Crystals of the CdI2 type: maximum zone-centre phonon frequency without LO shift, lattice parameter c and minimum optical phonon frequency

We start from a table of 9 crystals of the CdI2 type. The columns give the maximum zone-centre phonon frequency without LO shift, lattice parameter c and minimum optical phonon frequency, which were obtained from r2SCAN calculations run in the unnamed code.

| crystal | max. phonon at Γ, no LO shift (cm⁻¹) | c (Å) | min. optical phonon at Γ (cm⁻¹) |
|---|---|---|---|
| Ta2Nb | 166.09 | 2.87 | 100 |
| Mo2C | 598.59 | 4.65 | 193 |
| Zr2N | 488.80 | 5.26 | 146 |
| BaGe2 | 212.14 | 5.37 | 101 |
| PtTe2 | 167.76 | 5.52 | 111 |
| BaSn2 | 155.91 | 5.62 | 86 |
| In2Cu | 174.17 | 6.33 | 58 |
| LiCu2 | 396.10 | 6.43 | 85 |
| LiIn2 | 312.35 | 7.18 | 38 |

Comparing the columns, crystals with a larger lattice parameter c mostly have a lower minimum optical phonon frequency. A departure from this is found for Zr2N and Ta2Nb. Although the lattice parameter c of Zr2N is larger (5.26 Å versus 2.87 Å), its minimum optical phonon frequency is higher (146 cm⁻¹ versus 100 cm⁻¹).